### Crystals that contain oxygen, with calculated minimum optical phonon frequency, formation energy and volume per atom

The table below lists the minimum optical phonon frequency, formation energy and volume per atom of 6 crystals that contain oxygen, all calculated with r2SCAN in the unnamed code.

| crystal | structure | min. optical phonon at Γ (cm⁻¹) | formation energy (eV/atom) | volume per atom (Å³) |
|---|---|---|---|---|
| AlBiO3 | R32 | 70.8 | −2.0134 | 12.154 |
| WO3 | ReO3 type | −300.3 | −2.2684 | 13.679 |
| Ba2TaBiO6 | Pmm2 | −39.4 | −2.6426 | 17.666 |
| Sr2SiO4 | I4/mmm | 149.1 | −3.0673 | 12.000 |
| Zr2SiGeO8 | I-4m2 | 122.6 | −3.0977 | 11.371 |
| ZrTiO4 | Pmma | −167.3 | −3.4893 | 12.867 |

A larger volume per atom usually goes with a lower minimum optical phonon frequency in this table. The trend does not hold for Ba2TaBiO6 and WO3. Although the volume per atom of Ba2TaBiO6 is larger (17.666 Å³ compared with 13.679 Å³), its minimum optical phonon frequency of −39.4 cm⁻¹ is higher than the −300.3 cm⁻¹ of WO3. The minimum optical phonon frequencies range from −300.3 cm⁻¹ for WO3 to 149.1 cm⁻¹ for Sr2SiO4. In the table of phonon frequencies, negative values denote imaginary frequencies. Where these appear, the structure is not stable in the form given.